This table gives the volume per atom and density of 10 crystals that contain palladium. All values were calculated with PET-OMat-S using UPET 0.3.1.

| crystal | volume per atom (Å³) | density (g/cm³) |
|---|---|---|
| PdPt3 (Pmmm) | 15.50 | 18.5 |
| Pd3PtGe4 (Pm) | 16.71 | 10.0 |
| PdMoGe (P-62m) | 15.45 | 9.9 |
| Co3Ni2Pd2 (R3m) | 12.30 | 9.8 |
| Cu4Pd (I4/m) | 12.58 | 9.5 |
| InPd2BiSb2 (R3m) | 24.41 | 8.8 |
| Pd2Ru2Si3Ge (Pm) | 14.66 | 8.1 |
| TiPdGe2 (Pmn2_1) | 16.40 | 7.6 |
| CoPdSi2 (P4mm) | 12.87 | 7.1 |
| Mg7Pd3 (Im-3m) | 20.32 | 4.0 |

The volume per atom and the density do not appear to be related in any clear way here. Throughout, the density follows from the mean atomic mass and the volume per atom: dividing the first (in u) by the second (in Å³) and multiplying by 1.6605 gives g/cm³. PdPt3 and PdMoGe have nearly the same volume per atom (15.50 Å³ and 15.45 Å³), but clearly different densities (18.5 g/cm³ and 9.9 g/cm³).